Computed volume per atom and band gap of selected crystals that contain oxygen

We report calculated volume per atom and band gap for 7 crystals that contain oxygen. Calculations used LDA in VASP.

```
crystal                    volume per atom (Å³)  band gap (eV)
LuFeAsO (P4/nmm)                           13.8          0.000
FeNi3Ag2O8 (R-3m)                          10.0          0.000
Nb2O5 (I4/mmm)                             18.5          0.962
ZrTiGe2O6 (P4/mmm)                         12.3          1.121
ZrGeO3 (cubic perovskite)                  13.4          1.424
Ce2HfO6 (P-3m1)                            12.0          1.719
SrZr2PbO6 (P4/mmm)                         13.9          3.115
```

The data give no consistent trend linking band gap to volume per atom. Mean band gap: 1.887 eV for the 3 crystals that contain zirconium, 0.670 eV for the rest. Volume per atom is almost the same for LuFeAsO and SrZr2PbO6 (13.8 Å³, 13.9 Å³), whereas their band gap values are 0.000 eV and 3.115 eV.